# The effective electron mass and minimum direct gap of crystals of space group P-6m2

The entries of the following table give the effective electron mass and minimum direct gap of 8 crystals of space group P-6m2, as computed with PBE in the unnamed plane-wave code. Some of these crystals exist only on paper, and calculations of this kind do not reveal whether they can be made.

<table>
<tr><th>crystal</th><th>electron mass (mₑ)</th><th>minimum direct gap (eV)</th></tr>
<tr><td>Pb6TeSe4S</td><td>0.3</td><td>0.9</td></tr>
<tr><td>Cd2BrCl3</td><td>0.2</td><td>1.0</td></tr>
<tr><td>Mg2TeSe</td><td>0.3</td><td>1.3</td></tr>
<tr><td>AuBiS2</td><td>0.4</td><td>1.6</td></tr>
<tr><td>ScAlBi2O6</td><td>0.3</td><td>1.6</td></tr>
<tr><td>Al2CuAuO4</td><td>0.7</td><td>2.1</td></tr>
<tr><td>Mg2BrCl3</td><td>0.4</td><td>2.8</td></tr>
<tr><td>Lu2ScAlO6</td><td>0.9</td><td>2.9</td></tr>
</table>

The minimum direct gap and the effective electron mass broadly rise together. Where the minimum direct gap is larger, the effective electron mass is usually larger too. Comparing Cd2BrCl3 with Pb6TeSe4S shows a departure from the tendency: Cd2BrCl3 has the larger minimum direct gap (1.0 eV versus 0.9 eV) but the smaller effective electron mass (0.2 mₑ versus 0.3 mₑ).